For 7 crystals of space group I-4 that contain nitrogen, we calculated the volume per atom and lattice parameter c with LDA, using Quantum ESPRESSO 7.5, and gathered the results in the table.

| crystal | volume per atom (Å³) | c (Å) |
|---|---|---|
| Si5GeN8 | 9.6 | 6.493 |
| TiSi5N8 | 9.8 | 6.488 |
| HfSi5N8 | 10.2 | 6.522 |
| ZrSi5N8 | 10.3 | 6.536 |
| SiGe5N8 | 10.8 | 6.667 |
| Hf5SiN8 | 12.4 | 6.524 |
| Ca2TiGeN4 | 13.3 | 7.440 |

A larger lattice parameter c mostly comes with a larger volume per atom. Si5GeN8 and TiSi5N8 go against this trend. Si5GeN8 has the larger lattice parameter c (6.493 Å against 6.488 Å), yet its volume per atom is smaller, at 9.6 Å³ against 9.8 Å³.